Crystals that contain phosphorus: effective electron mass, minimum direct gap and effective hole mass

The table lists the effective electron mass, minimum direct gap and effective hole mass of 9 crystals that contain phosphorus, calculated with PBEsol+D3(BJ) in GPAW. Structure relaxation was done earlier, with r2SCAN.

| crystal | electron mass (mₑ) | minimum direct gap (eV) | hole mass (mₑ) |
|---|---|---|---|
| AlGa2As2P (Cm) | 0.087 | 1.292 | 0.198 |
| Al2Ga6AsP7 (P3m1) | 0.287 | 1.280 | 0.314 |
| Ag6SbPSe6 (R3) | 0.374 | 1.170 | 0.561 |
| Ga5As3P2 (Imm2) | 0.060 | 0.955 | 0.144 |
| AlGa2In3P6 (Cm) | 0.104 | 0.929 | 0.191 |
| Al2In6AsP7 (P3m1) | 0.080 | 0.882 | 0.201 |
| Ga6SbAsP4 (C222) | 0.089 | 0.757 | 0.146 |
| Ag6SbPTe6 (R3m) | 0.471 | 0.509 | 0.290 |
| Al4Sb2AsP (Pm) | 0.125 | 0.389 | 0.208 |

At the two ends of the minimum direct gap range are AlGa2As2P, with 1.292 eV, and Al4Sb2AsP, with 0.389 eV. We see no clear link between the minimum direct gap and the effective electron mass among these crystals. Similar minimum direct gaps do not imply similar effective electron masses: AlGa2As2P and Al2Ga6AsP7 have minimum direct gaps of 1.292 eV and 1.280 eV but effective electron masses of 0.087 mₑ and 0.287 mₑ. Averaged over the 4 crystals that contain antimony, the minimum direct gap is 0.706 eV. For the rest it is 1.068 eV.